## Refractive indices at 589 nm with excitons for a set of crystals that contain magnesium

For 11 crystals that contain magnesium we calculated the refractive indices at 589 nm with excitons with HSE06+BSE, using VASP, and collected the results in the table below. The atomic positions and cell shapes were taken from a prior relaxation with HSE06. Keep in mind that the mean atomic mass is fixed by the formula alone and is not a calculated result.

```
crystal,structure,mean atomic mass (u),"refractive index at 589 nm, with excitons"
MgSiO3,R-3,20,1.8
MgTi2O5,Cmcm,25,2.3
MgZnO2,P3m1,30,2.0
MgZrO3,Imma,33,2.1
Mg2HfTiO6,R3,37,2.1
Mg3CdS4,P-43m,39,2.3
Sr2MgS3,P-3m1,49,2.4
MgCdS2,P-4m2,50,2.5
MgSe,zinc blende,52,2.4
Mg3CdSe4,P-43m,63,2.6
Ba2MgS3,P-3m1,66,2.5
```

Mg3CdSe4 has the highest refractive index at 589 nm with excitons in the table, at 2.6. The lowest refractive index at 589 nm with excitons belongs to MgSiO3, at 1.8. Across the table, a higher refractive index at 589 nm with excitons tends to go with a higher mean atomic mass. Compare MgTi2O5 with MgZrO3. Although MgTi2O5 has the higher refractive index at 589 nm with excitons (2.3, against 2.1), its mean atomic mass of 25 u is lower than the 33 u of MgZrO3.